Films with (11-20) faces and their ionisation energy and band gap

The table below lists the ionisation energy and band gap of 8 films with (11-20) faces. All values were calculated with r2SCAN in VASP 6.6.1.

\begin{tabular}{lrrrr}
\hline
crystal & crystal structure & film & ionisation energy (eV) & band gap (eV) \\
\hline
ZnCdSe2(11-20) & P3m1 & 4.1 Å & 6.25 & 2.82 \\
Al3As2P(11-20) & P3m1 & 4.0 Å & 6.07 & 2.45 \\
AgHF2(11-20) & R-3m & 7.4 Å & 6.26 & 2.33 \\
Zn4HgTe5(11-20) & R3m & 4.4 Å & 5.55 & 2.26 \\
NaBeAs(11-20) & P6\_3/mmc & 5.7 Å & 4.67 & 1.64 \\
ZnHgSe2(11-20) & R3m & 8.3 Å & 5.82 & 1.41 \\
Al2SbP(11-20) & P3m1 & 10.2 Å & 5.16 & 1.27 \\
Al3BiSbAs(11-20) & P3m1 & 6.4 Å & 5.09 & 0.32 \\
\hline
\end{tabular}

On the whole, the band gap increased with the ionisation energy, so that crystals with a higher ionisation energy mostly had a larger band gap. A comparison of Al2SbP(11-20) and NaBeAs(11-20) gave a contrary result: Al2SbP(11-20) had a higher ionisation energy (5.16 eV, against 4.67 eV for NaBeAs(11-20)), but its band gap was smaller (1.27 eV, against 1.64 eV). A mean ionisation energy of 5.28 eV was found for the 3 crystals that contain arsenic, and one of 5.81 eV for the rest.